**Calculated lattice parameter a and density for crystals with the spinel structure**

This table collects calculated lattice parameter a and density for 9 crystals with the spinel structure. The method throughout is MACE-MPA-0+D3(BJ), and the program is MACE 0.3.16. The mean atomic mass is given from the formula of each crystal. No calculation of the structure enters it.

| crystal | a (Å) | mean atomic mass (u) | density (g/cm³) |
|---|---|---|---|
| Mg2SiO4 | 8.11 | 20.1 | 3.5 |
| Al2CdS4 | 10.24 | 42.1 | 3.6 |
| Y2CdS4 | 11.20 | 59.8 | 4.0 |
| CaY2Se4 | 11.91 | 76.3 | 4.2 |
| Sc2CdO4 | 9.00 | 38.0 | 4.9 |
| Al2CdSe4 | 10.80 | 68.9 | 5.1 |
| Lu2MgS4 | 10.87 | 71.8 | 5.2 |
| Al2CdTe4 | 11.72 | 96.7 | 5.6 |
| Ga2CdO4 | 8.67 | 45.1 | 6.4 |

- The largest lattice parameter a in the table belongs to CaY2Se4 (11.91 Å). The smallest lattice parameter a belongs to Mg2SiO4 (8.11 Å).
- Broadly, the lattice parameter a follows the mean atomic mass: a higher mean atomic mass mostly goes with a larger lattice parameter a.
- Al2CdSe4 and Y2CdS4 show an exception. The mean atomic mass is higher for Al2CdSe4 (68.9 u, against 59.8 u for Y2CdS4), yet the lattice parameter a of Al2CdSe4 is smaller: 10.80 Å against 11.20 Å.
- Averaged over the 3 crystals that contain oxygen, the lattice parameter a is 8.59 Å, compared with 11.12 Å for the rest.